Below are the volume per atom and density for 19 crystals that contain selenium. All values come from PET-MAD-S 1.6 calculations that I ran in UPET 0.3.1.

```
crystal	volume per atom (Å³)	density (g/cm³)
HfSnSe4 (P4/mmm)	24.7	6.859
Al5AgSe8 (F-43m)	21.9	4.739
Ta3VSe10 (Amm2)	31.8	5.154
Sn3TeSe2 (I4/mmm)	29.2	6.084
BaSe2 (I4/mmm)	33.2	4.921
Na2Li2TeSe3 (P3m1)	23.7	3.716
Zn3Cd3Se2C2 (Cmm2)	18.6	6.386
Mg3Zn2Cd4Se9 (Cm)	26.5	4.746
Zn3TeSeS (P3m1)	23.5	5.120
CdSe2O5 (C2/c)	15.2	4.780
SeICl (R-3)	41.5	3.216
Zr4HfSe10 (R-3m)	22.3	6.603
CdGePbSe4 (I-4)	32.0	5.254
CdSe (P6_3mc)	28.8	5.509
ZnHgTeSe (R3m)	28.9	6.786
Ga6SbPSe4 (C2/m)	20.2	6.065
ZnSe2C2 (Pc)	15.7	5.216
ZrHfSe4 (R-3m)	22.3	7.271
Hf2Sn2SeS7 (P1)	20.9	5.957
```

- Of all entries, ZrHfSe4 shows the highest density (7.271 g/cm³), while SeICl shows the lowest density (3.216 g/cm³).
- I see no clear relation between density and volume per atom in this table.
- To get density, I divide the mean atomic mass by the volume per atom. Using u and Å³, a factor of 1.6605 gives the value in g/cm³.
- Taking only the 4 crystals that contain hafnium, I get a mean density of 6.672 g/cm³, compared with 5.179 g/cm³ for all other entries.